The following table gives calculated volume per atom, density and density of states near the Fermi level for 8 crystals of space group P-6m2 that contain phosphorus. The calculations used PBEsol and were carried out with GPAW.

| crystal | volume per atom (Å³) | density (g/cm³) | DOS within 0.2 eV of the Fermi level (states/eV per atom) |
|---|---|---|---|
| Co2SbP | 13.94 | 8.056 | 0.7 |
| Cu3BiP | 19.41 | 7.366 | 0.5 |
| CdGeAs4P2 | 18.66 | 6.081 | 0.3 |
| Ba2Hf2P3Br3 | 26.35 | 6.076 | 0.2 |
| Ba2Hf2P3I3 | 30.60 | 5.998 | 0.2 |
| Ba2Hf2P3F3 | 21.92 | 5.919 | 0.3 |
| Ba2Hf2P3Cl3 | 23.80 | 5.797 | 0.3 |
| Mg2Cu2AsP | 16.13 | 4.830 | 0.1 |

In general, a higher density of states near the Fermi level is accompanied by a higher density, with some exceptions. One case that departs from this is Ba2Hf2P3Cl3, whose density of states near the Fermi level of 0.3 states/eV per atom exceeds the 0.2 states/eV per atom of Ba2Hf2P3Br3, while its density of 5.797 g/cm³ is lower than the 6.076 g/cm³ of Ba2Hf2P3Br3. Moving down the group does not give a uniform change in the density: Ba2Hf2P3F3 5.919 g/cm³, Ba2Hf2P3Cl3 5.797 g/cm³, Ba2Hf2P3Br3 6.076 g/cm³, Ba2Hf2P3I3 5.998 g/cm³.